## Calculated band gap, formation energy and lattice parameter a of crystals with the half-Heusler structure that contain silicon

This table gives band gap, formation energy and lattice parameter a for 6 crystals with the half-Heusler structure that contain silicon. They were computed in VASP 6.6.1 at the r2SCAN+rVV10 level.

```
crystal  band gap (eV)  formation energy (eV/atom)   a (Å)
NbCoSi             1.1                       -0.64  5.5870
TaCoSi             1.4                       -0.62  5.5843
VCoSi              0.8                       -0.55  5.3717
TiCoSi             0.0                       -0.55  5.5290
NbRuSi             0.0                       -0.37  5.8784
CoWSi              0.0                       -0.01  5.5112
```

- In VCoSi 0.8 eV, NbCoSi 1.1 eV, TaCoSi 1.4 eV, only one element changes, down its group, and the band gap grows with every step.
- Crystals with a larger band gap mostly have a lower formation energy.
- TaCoSi and NbCoSi go against this tendency. The band gap of TaCoSi is larger (1.4 eV against 1.1 eV), yet its formation energy is higher: -0.62 eV/atom against -0.64 eV/atom.